**Calculated band gap and effective electron mass of crystals of four elements**

We consider 10 crystals of four elements. Their band gap and effective electron mass were calculated at the LAK level with VASP and are listed in the table. Prior to these calculations, the structures were relaxed with PBE.

```
crystal      structure  band gap (eV)  electron mass (mₑ)
Mg2Zn5CdTe8        R3m           1.64               0.130
Sr2TiPbO6         I4/m           2.09               0.392
CsKSn2I6        P4/mmm           0.67               0.120
InCu2BiO4         P2/m           1.71               0.587
LaAl2BiO6          R32           3.37               0.359
BaSn2PbO6         Amm2           1.87               0.260
TiSnPb2O6          R3m           3.14               1.100
KTi2BiO6          Amm2           3.12               2.692
Ba3Ti2SnO9      P4/mmm           2.25               0.742
AlGaSbAs            Pc           0.77               0.073
```

Among these crystals, LaAl2BiO6 has the largest band gap, 3.37 eV, and CsKSn2I6 the smallest, 0.67 eV. In general, the band gap is larger where the effective electron mass is larger, with some exceptions. An example that departs from the trend is Ba3Ti2SnO9. Its effective electron mass of 0.742 mₑ lies above the 0.359 mₑ of LaAl2BiO6, yet its band gap is smaller: 2.25 eV against 3.37 eV.